# The minimum direct gap and effective electron mass of crystals of space group Pmmm from calculation

For 8 crystals of space group Pmmm I computed the minimum direct gap and effective electron mass with r2SCAN. The calculations were carried out in GPAW, and the table summarizes the results. The mean atomic mass follows from the formula and does not depend on the calculations.

```
crystal,minimum direct gap (eV),mean atomic mass (u),electron mass (mₑ)
Si3GeO8,4.80,23.74,0.448
Hf2SiSnO8,2.68,52.65,0.484
RbPbI2Br,2.59,125.27,0.535
HfSn3O8,2.39,55.22,0.283
Zr2HfSiO8,2.22,43.08,0.610
Zr2SiSnO8,2.22,38.10,0.561
Cs3NaH4,2.04,53.22,0.494
TlPbI2Br,1.78,149.06,0.612
```

The effective electron mass ranges from 0.283 mₑ for HfSn3O8 to 0.612 mₑ for TlPbI2Br. The minimum direct gap and the effective electron mass broadly run against each other in this table. A larger minimum direct gap usually comes with a smaller effective electron mass. This does not hold for Hf2SiSnO8 and HfSn3O8. Although Hf2SiSnO8 has the larger minimum direct gap (2.68 eV against 2.39 eV), its effective electron mass (0.484 mₑ) is larger than that of HfSn3O8 (0.283 mₑ). The 3 crystals that contain tin have a mean effective electron mass of 0.443 mₑ, compared with 0.540 mₑ for the remaining ones. The present results do not establish that every crystal considered here can be synthesized. Some of them are known only from calculations.